Density of states near the Fermi level and Fermi velocity of crystals that contain platinum

The table below lists density of states near the Fermi level and Fermi velocity for 9 crystals that contain platinum, calculated with AM05 in Elk. Crystal structures were relaxed beforehand with r2SCAN. Mean atomic mass is taken from the formula and is not an output of the calculations.

```
crystal                mean atomic mass (u)  DOS within 0.2 eV of the Fermi level (states/eV per atom)  mean Fermi velocity (×10⁵ m/s)
NbPtMo2 (P4/mmm)                        120                                                        1.0                             5.0
ZnPtSi (half-Heusler)                    96                                                        0.4                            10.1
NbCu2Pt (P4/mmm)                        104                                                        1.2                             3.0
LiPtSi (half-Heusler)                    77                                                        0.4                             8.3
HgPtSi (half-Heusler)                   141                                                        0.5                             8.3
NbPtRh2 (P4/mmm)                        123                                                        0.7                             3.7
PtSiPb (half-Heusler)                   143                                                        0.4                             8.2
NbPtRu2 (P4/mmm)                        123                                                        0.8                             4.5
CdPtSi (half-Heusler)                   112                                                        0.4                             9.6
```

In most pairs of crystals, the one with the higher density of states near the Fermi level has the lower Fermi velocity. An exception: NbPtMo2 has a density of states near the Fermi level of 1.0 states/eV per atom against 0.7 states/eV per atom for NbPtRh2, so the higher value, but a Fermi velocity of 5.0 ×10⁵ m/s against 3.7 ×10⁵ m/s, which is higher. Mean Fermi velocity is 4.0 ×10⁵ m/s for the 4 crystals that contain niobium and 8.9 ×10⁵ m/s for the rest. ZnPtSi has the highest Fermi velocity, 10.1 ×10⁵ m/s, and NbCu2Pt the lowest, 3.0 ×10⁵ m/s.